Calculated maximum atomic spin moment and band gap on the k-point mesh of 10 crystals that contain nickel. Method r2SCAN, program VASP 6.6.1. The structures used had been relaxed with PBE+U. A gap below 0.1 eV counts as zero.

```
crystal              max. spin moment of an atom (μB)  gap on the k-point mesh (eV)
Ta2Cd2NiO8 (C2/c)                                1.71                          2.65
Ni2W2Pb4O13 (Imm2)                               1.75                          0.00
LiScNiF6 (P321)                                  1.78                          3.42
VCr3Ni2O8 (Cm)                                   2.84                          0.00
SrNiSe2O6 (C2/c)                                 1.65                          1.17
YNiF6 (P4_2/mcm)                                 2.23                          0.57
SrMn4Ni3O12 (Im-3)                               3.05                          0.00
Sr4V2NiO10 (I4/mmm)                              1.34                          0.00
Ni2SeO4 (P4_122)                                 1.61                          0.24
Sc3NiO6 (Cmc2_1)                                 1.88                          1.15
```

Maximum atomic spin moment shows no clear dependence on band gap on the k-point mesh among these crystals. SrMn4Ni3O12 has the largest maximum atomic spin moment (3.05 μB), and Sr4V2NiO10 has the smallest maximum atomic spin moment (1.34 μB).